Mean nearest-neighbour distance and formation energy of crystals that contain ruthenium from calculation

Below are 11 crystals that contain ruthenium. For each one, UPET 0.3.1 calculations at the PET-OMat-S level give the mean nearest-neighbour distance and formation energy shown.

```
crystal            mean nearest-neighbour distance (Å)  formation energy (eV/atom)
Hf2Nb2RuN5 (R3m)                                  2.20                       -1.02
TiRuP (P-62m)                                     2.46                       -1.02
TiRuS4 (Cmmm)                                     2.36                       -0.66
Ni3RuSi4 (Pm)                                     2.32                       -0.51
MnAlRu2 (Heusler)                                 2.58                       -0.40
Ru3MoGe4 (R3)                                     2.46                       -0.19
RhRu9 (P-6m2)                                     2.65                        0.00
RuMo (WC type)                                    2.73                        0.07
NbRuMo2 (Heusler)                                 2.74                        0.10
CoRu2 (P-62m)                                     2.58                        0.10
PtRu7 (P4/mmm)                                    2.66                        0.47
```

- NbRuMo2 has the largest mean nearest-neighbour distance in the table, 2.74 Å, and Hf2Nb2RuN5 has the smallest, 2.20 Å.
- Sort the table by formation energy, and the mean nearest-neighbour distance mostly increases along with it.
- Ni3RuSi4 does not fit this tendency: its formation energy is higher than that of TiRuP (-0.51 eV/atom against -1.02 eV/atom), yet its mean nearest-neighbour distance is smaller, 2.32 Å against 2.46 Å.